The table gives transverse speed of sound, maximum zone-centre phonon frequency without LO shift and elastic constant C12 for 7 crystals that contain tantalum, calculated with PET-OMat-S in UPET 0.3.1.

```
crystal        structure  transverse speed of sound (km/s)  max. phonon at Γ, no LO shift (cm⁻¹)  C12 (GPa)
TaIrGe      half-Heusler                               2.0                                192.30        178
TiTaAlMo           F-43m                               2.1                                316.74        152
TaNi              P4/nmm                               2.3                                232.97        219
HfTa3Al2C2          P3m1                               3.1                                653.77         95
TaNbCo6           P4/mmm                               3.2                                246.48        165
TaMnSi             P-62m                               3.3                                443.36         88
Ta3Al3C5        P6_3/mmc                               3.7                                864.09        133
```

At the top of the range in transverse speed of sound stands Ta3Al3C5, with 3.7 km/s. At the bottom stands TaIrGe, with 2.0 km/s. Crystals with a higher maximum zone-centre phonon frequency without LO shift mostly have a higher transverse speed of sound as well. TiTaAlMo and TaNi are an exception. The maximum zone-centre phonon frequency without LO shift of TiTaAlMo, 316.74 cm⁻¹, exceeds that of TaNi, 232.97 cm⁻¹, yet the transverse speed of sound of TiTaAlMo is lower: 2.1 km/s against 2.3 km/s.